# Crystals of space group P6_3/mmc that contain zinc compared by band gap, density and mean nearest-neighbour distance

Here we look at 6 crystals of space group P6_3/mmc that contain zinc. For each one, the band gap, density and mean nearest-neighbour distance were computed with r2SCAN, using GPAW, and the results are collected in the table.

```
crystal,band gap (eV),density (g/cm³),mean nearest-neighbour distance (Å)
LiZn3,0.000,6.096,2.6644
MgZn3,0.000,5.857,2.7148
Hf2ZnC,0.000,11.036,2.4413
KZnP,1.382,3.129,2.7075
ScZn4AlO7,2.414,5.053,1.9465
Zn4AlInO7,1.783,5.731,1.9517
```

As a rough rule, crystals with a larger band gap tend to have a lower density. Not every pair follows this rule. ScZn4AlO7 has a larger band gap than KZnP (2.414 eV against 1.382 eV), yet its density is higher: 5.053 g/cm³ against 3.129 g/cm³.